**Crystals of the Cu3Au type: calculated density and volume per atom**

Using VASP 6.6.1 at the PBE level, the density and volume per atom were computed for 12 crystals of the Cu3Au type, and the table below reports them. Unlike the other columns, the mean atomic mass comes from the formula of each crystal rather than from the calculations.

| crystal | density (g/cm³) | volume per atom (Å³) | mean atomic mass (u) |
|---|---|---|---|
| TlOs3 | 19.8 | 16.3 | 194 |
| Tl3Pd | 11.8 | 25.2 | 180 |
| Nb3Pb | 10.4 | 19.4 | 121 |
| BaRu3 | 9.9 | 18.5 | 110 |
| In3F | 6.4 | 23.5 | 91 |
| As3Se | 6.4 | 19.7 | 76 |
| WS3 | 7.7 | 15.1 | 70 |
| Ge3S | 5.4 | 19.3 | 62 |
| SiGe3 | 5.4 | 18.9 | 61 |
| TlH3 | 8.3 | 10.4 | 52 |
| Ca3Ge | 2.8 | 29.0 | 48 |
| Mg3B | 2.1 | 16.5 | 21 |

Looking at the volume per atom column, Ca3Ge stands at the top with 29.0 Å³, whereas TlH3, at 10.4 Å³, has the smallest volume per atom of the table. Within this set of crystals, the density does not depend on the volume per atom in any evident manner. Density is the ratio of the mean atomic mass to the volume per atom. For masses in u and volumes in Å³, this ratio times 1.6605 is the density in g/cm³.